The following 6 crystals of space group P6_3/mmc that contain selenium were calculated with rev-vdW-DF2 in VASP, and the table reports their lattice parameter a, density and bulk modulus.

\begin{tabular}{lrrr}
\hline
crystal & a (Å) & density (g/cm³) & bulk modulus (GPa) \\
\hline
CdSe & 4.6214 & 5.7 & 50.7 \\
WSe2 & 3.3024 & 9.2 & 50.6 \\
RuSe2 & 3.4284 & 7.1 & 50.4 \\
MoSe2 & 3.3026 & 6.9 & 49.4 \\
TiSe2 & 3.4794 & 5.2 & 40.5 \\
GaSe & 3.7890 & 4.9 & 29.2 \\
\hline
\end{tabular}

The bulk modulus is highest for CdSe and lowest for GaSe, with values of 50.7 GPa and 29.2 GPa respectively. The densities and bulk moduli broadly follow each other: where the density is higher, the bulk modulus is mostly higher too. A case that does not fit is the comparison of RuSe2 (density 7.1 g/cm³, bulk modulus 50.4 GPa) with CdSe (density 5.7 g/cm³, bulk modulus 50.7 GPa), where the higher density is accompanied by a lower bulk modulus.